Crystals of two elements: density, Fermi velocity and shear modulus

The table below lists the density, Fermi velocity and shear modulus of 9 crystals of two elements, as calculated with revPBE in SIESTA.

| crystal | structure | density (g/cm³) | mean Fermi velocity (×10⁵ m/s) | shear modulus (GPa) |
|---|---|---|---|---|
| Li3Hg | Fm-3m | 5.424 | 8.5 | 12 |
| CoSi2 | fluorite | 4.882 | 7.3 | 64 |
| Li3Au | Fm-3m | 5.710 | 7.3 | 12 |
| TaC | zinc blende | 11.266 | 6.9 | 79 |
| HfRu | CsCl type | 13.357 | 6.7 | 97 |
| TaC | NiAs type | 13.454 | 4.8 | 177 |
| MnPt3 | Cu3Au type | 17.246 | 4.1 | 80 |
| LaBi | NiAs type | 7.369 | 3.5 | 21 |
| FePd3 | Cu3Au type | 10.402 | 3.2 | 68 |

A similar density does not imply a similar shear modulus: HfRu and TaC (NiAs type), at 13.357 g/cm³ and 13.454 g/cm³, have a shear modulus of 97 GPa and 177 GPa respectively. For most entries, a higher density is accompanied by a higher shear modulus. This does not hold for Li3Au and CoSi2. The density of Li3Au is higher (5.710 g/cm³ against 4.882 g/cm³), but its shear modulus is lower (12 GPa against 64 GPa).